The table below lists the calculated surface energy and mean nearest-neighbour distance of 15 films that contain tin, obtained with PET-OMAD-S in UPET.

<table>
<tr><th>crystal</th><th>crystal structure</th><th>film</th><th>surface energy (J/m²)</th><th>mean nearest-neighbour distance (Å)</th></tr>
<tr><td>Ti2Sn(11-20)</td><td>P6_3/mmc</td><td>9.4 Å</td><td>1.478</td><td>2.7507</td></tr>
<tr><td>Si2Ge4Sn3C(100)</td><td>Imm2</td><td>8.0 Å</td><td>0.899</td><td>2.2673</td></tr>
<tr><td>CuSn(10-10)</td><td>NiAs type</td><td>10.6 Å</td><td>0.887</td><td>2.5563</td></tr>
<tr><td>CuAuSn2(11-20)</td><td>P-3m1</td><td>6.5 Å</td><td>0.846</td><td>2.6377</td></tr>
<tr><td>SrSnP(100)</td><td>P4/nmm</td><td>10.8 Å</td><td>0.717</td><td>2.6305</td></tr>
<tr><td>In3Au2Sn(11-20)</td><td>R3m</td><td>7.0 Å</td><td>0.638</td><td>2.8074</td></tr>
<tr><td>CdSnAs2(11-20)</td><td>R-3m</td><td>6.0 Å</td><td>0.627</td><td>2.6917</td></tr>
<tr><td>CuAu2Sn3(10-10)</td><td>P-3m1</td><td>3.7 Å</td><td>0.620</td><td>2.6586</td></tr>
<tr><td>PdSn4(110)</td><td>Ccce</td><td>5.6 Å</td><td>0.587</td><td>2.6607</td></tr>
<tr><td>AgAu2Sn(001)</td><td>Cmcm</td><td>12.3 Å</td><td>0.572</td><td>2.8868</td></tr>
<tr><td>Li2Sn5(100)</td><td>P4/mbm</td><td>15.3 Å</td><td>0.476</td><td>2.9792</td></tr>
<tr><td>Sn2Pb3Te4Se(100)</td><td>I4mm</td><td>6.7 Å</td><td>0.472</td><td>2.8933</td></tr>
<tr><td>GeSnTeS(11-20)</td><td>R3m</td><td>4.1 Å</td><td>0.234</td><td>2.5659</td></tr>
<tr><td>SnPbSeS(11-20)</td><td>R3m</td><td>4.2 Å</td><td>0.231</td><td>2.6683</td></tr>
<tr><td>MgSnS2(110)</td><td>P4/mmm</td><td>11.2 Å</td><td>0.175</td><td>2.5872</td></tr>
</table>

No obvious connection between the surface energy and the mean nearest-neighbour distance emerges from these values.